Calculated values of density and volume per atom are reported here for 7 crystals that contain titanium. They were obtained with UPET at the PET-OMAD-S level. The mean atomic mass is fixed by the chemical formula and is therefore not a result of the calculations.

```
crystal     structure  density (g/cm³)  mean atomic mass (u)  volume per atom (Å³)
HfTiRu2O8        P2/m              7.0                  46.4                  10.9
HfTiW2O8         Pmmm              8.8                  60.2                  11.3
Ti4Pb2O9F2       C2/m              6.2                  46.3                  12.3
Sr2ZrTiO6       Fm-3m              5.3                  41.0                  12.9
TiNi2RuSi8       Cmmm              4.8                  40.9                  14.1
Y2HfTiO7           Cm              5.1                  46.9                  15.3
Ti2GeO6          C222              2.6                  29.4                  18.7
```

The volume per atom ranges from 10.9 Å³ for HfTiRu2O8 to 18.7 Å³ for Ti2GeO6. The volume per atom and the density are inversely correlated in this set: a larger volume per atom is mostly accompanied by a lower density.

HfTiW2O8 and HfTiRu2O8 provide a counterexample. The volume per atom of HfTiW2O8 is larger (11.3 Å³ against 10.9 Å³), but the density of HfTiW2O8 is higher (8.8 g/cm³ against 7.0 g/cm³). HfTiW2O8 occupies more volume per atom than HfTiRu2O8 but is nonetheless denser. The explanation lies in the mean atomic mass, 60.2 u against 46.4 u, as density is obtained by dividing this mass by the volume per atom.